Results for films with (11-20) faces: surface energy, ionisation energy and electron affinity

Scope: 9 films with (11-20) faces. Quantities: surface energy, ionisation energy and electron affinity. All were calculated with PBE in VASP.

| crystal | crystal structure | film | surface energy (J/m²) | ionisation energy (eV) | electron affinity (eV) |
|---|---|---|---|---|---|
| Hg2PBr(11-20) | R3m | 8.7 Å | 0.021 | 5.427 | 4.120 |
| Ba2ScTaS6(11-20) | R-3 | 7.1 Å | 0.358 | 5.951 | 4.408 |
| Ga2SiTe(11-20) | P3m1 | 4.1 Å | 0.375 | 5.216 | 3.791 |
| AlH3(11-20) | R-3c | 11.2 Å | 0.563 | 6.593 | 4.861 |
| Al2In3P5(11-20) | R3m | 8.2 Å | 0.629 | 5.469 | 3.976 |
| BaCaGa4P4(11-20) | P-3m1 | 7.9 Å | 0.682 | 3.273 | 3.129 |
| MgGeN2(11-20) | P3m1 | 8.1 Å | 1.068 | 4.925 | 4.231 |
| CrAuO2(11-20) | R-3m | 6.1 Å | 1.129 | 4.368 | 4.046 |
| Sc2SeC(11-20) | R-3m | 5.3 Å | 1.616 | 3.646 | 3.608 |

Sorting by ionisation energy roughly sorts by electron affinity too. A higher ionisation energy mostly means a larger electron affinity. Al2In3P5(11-20) and MgGeN2(11-20) do not fit. With 5.469 eV against 4.925 eV, Al2In3P5(11-20) has the higher ionisation energy. Its electron affinity, 3.976 eV, is nonetheless smaller than that of MgGeN2(11-20), 4.231 eV. AlH3(11-20) has the largest electron affinity in the table, at 4.861 eV. BaCaGa4P4(11-20) has the smallest, at 3.129 eV.